Here are the longitudinal speed of sound, Young's modulus, transverse speed of sound and bulk modulus I calculated for 7 crystals that contain tellurium, using PBEsol as implemented in VASP 6.6.1.

```
crystal,structure,longitudinal speed of sound (km/s),Young's modulus (GPa),transverse speed of sound (km/s),bulk modulus (GPa)
Mg2ZnCdTeSO2,Pm,3.461,32,1.6,40.6
Mg3Cd3Te5Se,P3m1,3.450,34,1.6,40.2
K2LaLuTe4,C2/m,3.131,43,1.8,28.9
Cd4TeS3,Pmm2,3.851,45,1.8,55.3
Li2Te,antifluorite,3.868,46,2.3,27.5
CaY2Te2Se2,P2/m,3.859,63,2.3,39.1
HfSiTe,P4/nmm,3.629,106,2.3,55.6
```

- The longitudinal speed of sound follows the transverse speed of sound fairly well, in the sense that crystals whose transverse speed of sound is higher mostly have a higher longitudinal speed of sound too.
- K2LaLuTe4 and Mg2ZnCdTeSO2 go against the trend. With a transverse speed of sound of 1.8 km/s, K2LaLuTe4 lies above Mg2ZnCdTeSO2 at 1.6 km/s, while its longitudinal speed of sound is lower, at 3.131 km/s against 3.461 km/s.
- Li2Te comes out with the highest longitudinal speed of sound in the table (3.868 km/s), and K2LaLuTe4 with the lowest longitudinal speed of sound (3.131 km/s).